The electron affinity and ionisation energy listed here for 7 sheets that contain tungsten are calculated values (HSE06@PBE, GPAW 26.7.0). Structures were relaxed beforehand with PBE+D3(BJ).

| crystal | form | electron affinity (eV) | ionisation energy (eV) |
|---|---|---|---|
| WMoTe4 | 2 layers | 3.42 | 4.8 |
| WS2 | 3 layers | 3.69 | 5.3 |
| WMoSe4 | 2 layers | 3.49 | 5.2 |
| WTeS | single layer | 3.16 | 5.0 |
| ZnWO4 | 2 layers | 3.67 | 8.9 |
| WMoS4 | 4 layers | 3.90 | 5.4 |
| WSe2 | 3 layers | 3.48 | 5.0 |

ZnWO4 has the highest ionisation energy in the table (8.9 eV), and WMoTe4 has the lowest ionisation energy (4.8 eV). On the whole, the electron affinity is larger for crystals whose ionisation energy is higher. An exception: WTeS has a higher ionisation energy than WMoTe4 (5.0 eV against 4.8 eV), yet its electron affinity is smaller (3.16 eV against 3.42 eV).